## Calculated band gaps of crystals that contain barium

We calculated the band gaps of 8 crystals that contain barium with PBE0, using VASP 6.6.1. The results are collected in the table. All structures come from a preceding relaxation carried out with PBE. The mean atomic mass is given by the formula of each crystal and was not computed.

\begin{tabular}{lrrr}
\hline
crystal & structure & band gap (eV) & mean atomic mass (u) \\
\hline
CsBa2PCl2 & P-6m2 & 2.583 & 84.91 \\
BaSrTiSnO6 & Pmmm & 4.638 & 48.75 \\
BaLa3P3S & P-6m2 & 2.050 & 84.88 \\
Ba3SbN & Pm-3m & 1.281 & 109.55 \\
Ba2ZrTiO6 & Fm-3m & 4.481 & 50.97 \\
Ba2TaAlO6 & P4/mmm & 2.948 & 57.86 \\
BaCaTi4Pb2O12 & Amm2 & 4.562 & 48.76 \\
Ba2LaSbO6 & Fm-3m & 6.181 & 63.13 \\
\hline
\end{tabular}

Of the crystals in the table, Ba2LaSbO6 has the largest band gap (6.181 eV) and Ba3SbN the smallest (1.281 eV). If one sorts the crystals by mean atomic mass, the band gap mostly moves the other way: a higher mean atomic mass tends to come with a smaller band gap.

The tendency does not hold for Ba2LaSbO6 and Ba2ZrTiO6. With 63.13 u against 50.97 u, Ba2LaSbO6 has the higher mean atomic mass, but with 6.181 eV against 4.481 eV, its band gap is larger. The mean band gap is 4.562 eV for the 5 crystals that contain oxygen and 1.971 eV for all others.